## Mean nearest-neighbour distance and band gap for single layers: calculated values

Here we have 11 single layers. Their mean nearest-neighbour distance and band gap were computed with r2SCAN, using VASP.

```
crystal       mean nearest-neighbour distance (Å)  band gap (eV)
W2Mo2Se5S3                                 2.4552           1.66
Sn2SeS                                     2.6085           1.42
Mo2Te2SeS                                  2.5322           1.34
WMoTe3S                                    2.5645           1.12
CrSBr                                      2.4312           0.94
Sn6TeSe10S                                 2.6940           0.92
TaVSn4Se10S2                               2.5368           0.00
HfTaTe2S2                                  2.5994           0.00
Nb2SeS3                                    2.5025           0.00
Hf2V2Te3SeS4                               2.5288           0.00
NbWTe2S2                                   2.5291           0.00
```

If we split the table, the 3 crystals that contain molybdenum average 1.37 eV in band gap, the remaining ones 0.41 eV. The band gap and the mean nearest-neighbour distance appear to vary independently across this table.